**Comparing Young's modulus and transverse speed of sound across crystals that contain oxygen**

This table lists the Young's modulus and transverse speed of sound of 11 crystals that contain oxygen. The values were calculated with SevenNet-l3i5 in SevenNet 0.13.0.

| crystal | structure | Young's modulus (GPa) | transverse speed of sound (km/s) |
|---|---|---|---|
| Al2GaInO6 | P-3m1 | 224.6 | 4.0 |
| SrCaSn2O6 | Fm-3m | 217.3 | 3.9 |
| Ba2MgTeO6 | Fm-3m | 175.7 | 3.4 |
| SrCaIr2O6 | Amm2 | 161.6 | 2.7 |
| LaYTa2O8 | P2 | 150.2 | 2.8 |
| Gd8Se3SO8 | P-3m1 | 128.0 | 2.6 |
| SrMnWO6 | P312 | 104.2 | 2.7 |
| Zn3TeO6 | R3 | 98.0 | 2.4 |
| LaSeO | Cmce | 84.0 | 2.3 |
| CsLiCrO4 | F-43m | 24.6 | 1.8 |
| RbO3 | I4/mcm | 17.9 | 1.6 |

Al2GaInO6 has a Young's modulus of 224.6 GPa. This is the highest Young's modulus in the table. RbO3 has the lowest Young's modulus, at 17.9 GPa. When the transverse speed of sound is higher, the Young's modulus is usually higher too. The trend does not hold for LaYTa2O8 and SrCaIr2O6. LaYTa2O8 has a transverse speed of sound of 2.8 km/s, while SrCaIr2O6 has 2.7 km/s. However, LaYTa2O8 has a Young's modulus of 150.2 GPa, which is lower than the 161.6 GPa of SrCaIr2O6.